Calculations with MACE at the MACE-MPA-0 level furnish the mean nearest-neighbour distance, shear modulus and elastic constant C44 of the 9 crystals that contain silicon collected in the following table.

| crystal | mean nearest-neighbour distance (Å) | shear modulus (GPa) | C44 (GPa) |
|---|---|---|---|
| Si2Sn3 (R3m) | 2.5835 | 18.12 | 16 |
| SiCO4 (F-43m) | 1.4125 | 70.67 | 103 |
| TiSiO4 (P-3m1) | 1.6985 | 27.17 | 18 |
| Ti3Co3Si2Sn (P-62m) | 2.4042 | 68.13 | 95 |
| Ti3Si3N8 (P-6) | 1.7866 | 42.50 | 43 |
| CoNiPdSi6 (P3m1) | 2.3341 | 43.34 | 44 |
| SrSi2 (P6/mmm) | 2.7136 | 17.12 | 38 |
| Mn6SiGeC2 (P4/mmm) | 2.0566 | 64.33 | 49 |
| ScTaSi2O8 (I-4m2) | 1.7180 | 95.43 | 87 |

No crystal in the table exceeds SiCO4 in elastic constant C44 (103 GPa), and none falls below Si2Sn3 (16 GPa). On the whole, crystals with a higher elastic constant C44 also have a higher shear modulus, though the tendency is not without exceptions. Compare SiCO4 with ScTaSi2O8. With 103 GPa against 87 GPa, SiCO4 has a higher elastic constant C44, yet its shear modulus of 70.67 GPa is lower than the 95.43 GPa of ScTaSi2O8.